I computed the band gap, electron affinity and mean nearest-neighbour distance of 11 sheets that contain selenium at the rVV10 level with the unnamed code, and the table below summarizes the values.

| crystal | form | band gap (eV) | electron affinity (eV) | mean nearest-neighbour distance (Å) |
|---|---|---|---|---|
| HfSe2 | 4 layers | 0.4 | 5.230 | 2.71 |
| Sc2Ge2Se5 | 2 layers | 0.9 | 5.055 | 2.76 |
| ScSiSe3 | 4 layers | 1.2 | 5.033 | 2.40 |
| BiSbTeSe2 | parallel, Se over Bi | 0.6 | 5.025 | 2.96 |
| PtSnSe4 | 2 layers | 0.7 | 4.916 | 2.60 |
| Bi2Se3 | 2 layers | 0.9 | 4.604 | 2.82 |
| PtSe2 | single layer | 1.2 | 4.558 | 2.56 |
| Sb4Se3S3 | single layer | 0.8 | 4.513 | 2.63 |
| Al2Se5 | 4 layers | 1.2 | 4.235 | 2.45 |
| GeSe | 3 layers | 1.0 | 3.807 | 2.60 |
| HfIn2Se3 | single layer | 0.5 | 3.765 | 2.79 |

In this set, the mean nearest-neighbour distance is largest for BiSbTeSe2 and smallest for ScSiSe3. Looking at the mean nearest-neighbour distances and band gaps together, a larger mean nearest-neighbour distance is mostly accompanied by a smaller band gap. This does not hold for Bi2Se3 and HfSe2. Although the mean nearest-neighbour distance of Bi2Se3 is larger (2.82 Å compared with 2.71 Å), its band gap of 0.9 eV is larger than the 0.4 eV of HfSe2.